### Band gap and ionisation energy in a set of films with (100) faces

We calculated the band gap and ionisation energy of 14 films with (100) faces with optB88-vdW, using SIESTA. The table shows the results. The calculations used crystal structures that had been relaxed beforehand with PBEsol.

| crystal | crystal structure | film | band gap (eV) | ionisation energy (eV) |
|---|---|---|---|---|
| GeSnO4(100) | P-42_1m | 6.9 Å | 1.72 | 8.19 |
| HfGeO4(100) | Cmmm | 13.1 Å | 1.10 | 8.00 |
| Ga2O3(100) | C2/m | 6.0 Å | 2.18 | 7.29 |
| ZrO2(100) | Pca2_1 | 13.1 Å | 3.52 | 7.27 |
| LaNbSi2O8(100) | I-4m2 | 10.3 Å | 2.43 | 7.06 |
| SrZrO3(100) | Pnma | 11.6 Å | 3.58 | 5.87 |
| GaIn4P5(100) | Imm2 | 8.2 Å | 1.31 | 5.26 |
| AlIn2As3(100) | I-4m2 | 4.2 Å | 1.63 | 5.21 |
| GaIn2As3(100) | I-4m2 | 4.2 Å | 1.24 | 5.14 |
| MgZnHg3Te5(100) | Imm2 | 6.8 Å | 1.26 | 5.14 |
| LiBiTeSe(100) | Pmn2_1 | 8.9 Å | 0.59 | 5.02 |
| Hf2N2O(100) | C2/m | 11.1 Å | 1.78 | 4.78 |
| Sc2GeTe2Se2(100) | Imm2 | 5.6 Å | 0.64 | 4.70 |
| BaZnSO(100) | Cmcm | 3.9 Å | 3.06 | 4.55 |

The ionisation energy ranges from 4.55 eV for BaZnSO(100) to 8.19 eV for GeSnO4(100). The ionisation energy does not follow the band gap in any clear way for these crystals. Grouping the crystals shows that the 8 which contain oxygen reach a mean ionisation energy of 6.63 eV, against 5.08 eV for the others.